# Densities of states near the Fermi level calculated for crystals that contain aluminium

We calculated the densities of states near the Fermi level of 11 crystals that contain aluminium with LDA in CP2K. The table gives the values. The calculations started from crystal structures that had been relaxed with PBEsol. No calculation was needed for the mean atomic mass, which followed from the formula.

```
crystal,DOS within 0.2 eV of the Fermi level (states/eV per atom),mean atomic mass (u)
Al3InAs4 (I4/mmm),0.5,61.93
Ti2AlMo (Heusler),0.7,54.67
Zr5Al2C3 (R-3m),0.3,54.61
AlCo2 (P-3m1),1.1,48.28
Al3NiCu3 (Cm),0.2,47.18
Al2CoCu (P4/mmm),0.5,44.11
AlFe3H (Pm-3m),0.7,39.11
TiAl (P4/mmm),0.9,37.42
TiAl2 (Cmcm),0.7,33.94
Al6Cu (C2/m),0.4,32.21
AlGaO3 (cubic perovskite),0.4,28.94
```

The density of states near the Fermi level ranged from 0.2 states/eV per atom for Al3NiCu3 to 1.1 states/eV per atom for AlCo2, so these two crystals had the lowest and the highest density of states near the Fermi level in the set. In this table, the mean atomic mass and the density of states near the Fermi level showed no clear relation.

A nearly equal mean atomic mass did not mean a similar density of states near the Fermi level: Ti2AlMo (54.67 u) and Zr5Al2C3 (54.61 u) gave a density of states near the Fermi level of 0.7 states/eV per atom and 0.3 states/eV per atom, respectively. Averaged over the 3 crystals that contain copper, the density of states near the Fermi level was 0.4 states/eV per atom. For the other crystals, the mean was 0.7 states/eV per atom.